The formation energy, volume per atom and minimum direct gap below are computed values. We got them with r2SCAN in VASP, for 11 crystals that contain arsenic. The mean atomic mass isn't a calculated result. It follows straight from the formula.

| crystal | formation energy (eV/atom) | volume per atom (Å³) | minimum direct gap (eV) | mean atomic mass (u) |
|---|---|---|---|---|
| Al2Ga2Sb3As (Pm) | −0.300 | 27.45 | 0.523 | 79 |
| Cu3AsS4 (Pmn2_1) | −0.299 | 18.07 | 0.212 | 49 |
| Al5In3As8 (P3m1) | −0.508 | 24.88 | 1.098 | 67 |
| Al4As2PN (Cm) | −0.655 | 18.54 | 0.398 | 38 |
| B3AsP2 (Cmc2_1) | −0.341 | 12.30 | 1.501 | 28 |
| KSr2AsCl2 (P-6m2) | −1.942 | 31.82 | 0.878 | 60 |
| AlIn2SbAs2 (Imm2) | −0.355 | 28.67 | 0.399 | 88 |
| Al6As5P (Cm) | −0.647 | 22.45 | 2.160 | 47 |
| SrZn2As2 (P-3m1) | −0.817 | 22.44 | 0.715 | 74 |
| Al8Sb6AsP (Amm2) | −0.332 | 27.37 | 1.062 | 66 |
| Al3InAs2P2 (P-4m2) | −0.599 | 22.86 | 1.653 | 51 |

The volume per atom runs from 12.30 Å³ for B3AsP2 up to 31.82 Å³ for KSr2AsCl2. Put the volume per atom next to the mean atomic mass. Mostly, when one goes up, so does the other. The trend isn't perfect. Compare KSr2AsCl2 with SrZn2As2. Volume per atom: 31.82 Å³ and 22.44 Å³. Mean atomic mass: 60 u and 74 u. So KSr2AsCl2 has the larger volume per atom, but its mean atomic mass is lower. Compare Al6As5P and SrZn2As2. The volume per atom is almost the same, 22.45 Å³ and 22.44 Å³. The mean atomic mass isn't: 47 u against 74 u.